### Table of density and mean nearest-neighbour distance: crystals of space group Im-3m

For 10 crystals of space group Im-3m, the table shows density and mean nearest-neighbour distance. These are results of LDA calculations run in Quantum ESPRESSO 7.5. Mean atomic mass is not a calculated result. It follows from the formula.

```
crystal,mean atomic mass (u),density (g/cm³),mean nearest-neighbour distance (Å)
Na4Ta3NbO12,46.0,6.3,2.1210
Mn4Ni3Pd,62.8,8.9,2.4755
V7Cu,52.5,7.1,2.5171
V7Ru,57.2,7.6,2.5332
V7Pt,69.0,9.0,2.5457
YAl4Ni3,46.6,5.4,2.6464
Sc4AgRh3,74.6,7.6,2.7687
Sc4Ag3Rh,75.8,7.1,2.8476
Sc4CuAg3,70.9,6.5,2.8579
Cs3KCl4,72.5,4.0,3.3851
```

- The smallest mean nearest-neighbour distance is that of Na4Ta3NbO12, 2.1210 Å. The largest is that of Cs3KCl4, 3.3851 Å.
- The mean atomic mass and the mean nearest-neighbour distance broadly rise together in this table.
- Mn4Ni3Pd goes against this. Its mean atomic mass is higher than that of YAl4Ni3 (62.8 u against 46.6 u), yet its mean nearest-neighbour distance is smaller (2.4755 Å against 2.6464 Å).